Here we compare gap between filled and empty levels and maximum atomic spin moment for 8 point defects in crystals that contain tin. The values come from calculations with PBE0@PBE, run in GPAW. All structures come from an earlier relaxation with PBEsol.

| crystal | crystal structure | defect | gap between filled and empty levels (eV) | max. spin moment of an atom (μB) |
|---|---|---|---|---|
| SiGe2SnO8 | C2 | Sb-doped, cell of 24 atoms | 1.99 | 0.18 |
| Ge3Sn3N8 | R3 | C-doped, cell of 28 atoms | 2.19 | 0.23 |
| Sn3N4 | P6_3/m | 6.25% C | 2.04 | 0.24 |
| Ba2ZrSnO6 | P4/mmm | N-doped, cell of 40 atoms | 2.67 | 0.25 |
| SnF2 | P4_12_12 | Sb-doped, cell of 24 atoms | 1.91 | 0.26 |
| SnSiO4 | Cmmm | N-doped, +0.8% biaxial strain in the (001) plane, cell of 24 atoms | 3.10 | 0.27 |
| SnO2 | P4_2/mnm | N-doped, cell of 24 atoms | 3.47 | 0.31 |
| Si3SnO8 | Cmmm | As-doped, cell of 48 atoms | 2.72 | 0.36 |

Look at maximum atomic spin moment and gap between filled and empty levels side by side. A larger maximum atomic spin moment usually comes with a larger gap between filled and empty levels. Sb-doped SnF2 goes against this. Its maximum atomic spin moment is larger than that of C-doped Ge3Sn3N8, 0.26 μB against 0.23 μB. Yet its gap between filled and empty levels is smaller: 1.91 eV against 2.19 eV. Of all the crystals here, As-doped Si3SnO8 has the largest maximum atomic spin moment. Its value is 0.36 μB. The smallest maximum atomic spin moment is that of Sb-doped SiGe2SnO8, 0.18 μB.